**Calculated estimated Vickers hardness, density, Grüneisen parameter and linear thermal expansion coefficient at 300 K of crystals with the zinc-blende structure**

The estimated Vickers hardness, density, Grüneisen parameter and linear thermal expansion coefficient at 300 K in this table rest on calculations with LDA in VASP 6.6.1 and cover 6 crystals with the zinc-blende structure.

| crystal | estimated Vickers hardness (GPa) | density (g/cm³) | Grüneisen parameter at 300 K | linear thermal expansion at 300 K (×10⁻⁶/K) |
|---|---|---|---|---|
| GaAs | 6.92 | 5.44 | 0.7 | 5.8 |
| GaP | 8.43 | 4.26 | 0.7 | 4.7 |
| InP | 5.12 | 4.88 | 0.6 | 4.1 |
| SiGe | 8.69 | 4.01 | 0.6 | 4.0 |
| AlSb | 4.48 | 4.29 | 0.5 | 3.8 |
| AlAs | 6.16 | 3.76 | 0.5 | 3.7 |

Of all entries, GaAs has the highest density (5.44 g/cm³) and AlAs the lowest density (3.76 g/cm³). The table shows a tendency for the linear thermal expansion coefficient at 300 K to be larger when the density is higher. Against the trend, the linear thermal expansion coefficient at 300 K of InP is smaller than that of GaP, 4.1 ×10⁻⁶/K against 4.7 ×10⁻⁶/K, although its density is higher, 4.88 g/cm³ against 4.26 g/cm³.